### A comparison of volume per atom and density in crystals of space group Amm2 that contain nitrogen

For this report, 11 crystals of space group Amm2 that contain nitrogen were studied. Their volume per atom and density, as calculated with PET-MAD-S 1.6 in UPET, are shown in the table.

```
crystal	volume per atom (Å³)	density (g/cm³)
Al4As3N	19.228	3.7
SrCa3Zn2N4	16.759	3.9
Y5GaN6	16.199	5.1
ZrNb2N3	11.431	7.7
Nb2CN	11.250	7.8
Hf4Ti4CN7	10.792	9.8
Ta2VCN2	11.084	11.3
VWN2	9.376	11.6
Ta2NbCN2	11.635	11.8
VW2N3	9.686	13.2
Ta2W3MoN6	10.340	14.6
```

- On the whole, the volume per atom tends to be smaller where the density is higher.
- Ta2NbCN2 and Hf4Ti4CN7 go against this tendency. Ta2NbCN2 has the higher density of the two (11.8 g/cm³ against 9.8 g/cm³), but its volume per atom (11.635 Å³) is larger than that of Hf4Ti4CN7 (10.792 Å³).
- For Ta2NbCN2 the average atomic mass is 82.5 u, compared with 63.5 u for Hf4Ti4CN7. Because density equals the mean atomic mass divided by the volume per atom, this higher mass is why Ta2NbCN2 is the denser crystal despite its larger volume per atom.